## Calculated minimum direct gap and mean nearest-neighbour distance of crystals of space group P4mm

The table below lists the minimum direct gap and mean nearest-neighbour distance of 9 crystals of space group P4mm, calculated with PBE+D3(BJ) in VASP 6.6.1. The mean atomic mass requires no calculation beyond the formula itself.

| crystal | minimum direct gap (eV) | mean nearest-neighbour distance (Å) | mean atomic mass (u) |
|---|---|---|---|
| ZnCdSnO3 | 0.94 | 2.134 | 57.42 |
| ZrZnBr2O2 | 1.55 | 2.392 | 58.07 |
| ZrCdBr2O2 | 1.34 | 2.439 | 65.91 |
| TiZnBi2O6 | 2.29 | 1.974 | 62.72 |
| Zn2CdSn3O6 | 0.75 | 2.143 | 57.94 |
| NaNbSb2O6 | 1.25 | 2.081 | 45.54 |
| SnPbO2 | 1.74 | 2.256 | 89.48 |
| KYTaInO6 | 2.70 | 2.134 | 51.98 |
| LiAsO2 | 1.56 | 1.923 | 28.46 |

As a rule, though not without exceptions, a larger mean nearest-neighbour distance goes together with a higher mean atomic mass in this table. Compare ZnCdSnO3 with TiZnBi2O6. The mean nearest-neighbour distance is 2.134 Å for ZnCdSnO3 and 1.974 Å for TiZnBi2O6, so it is larger for ZnCdSnO3, yet the mean atomic mass of ZnCdSnO3, 57.42 u, is lower than the 62.72 u of TiZnBi2O6.

Calculations of this kind do not establish whether all of these crystals can actually be made, and some of them exist only on paper.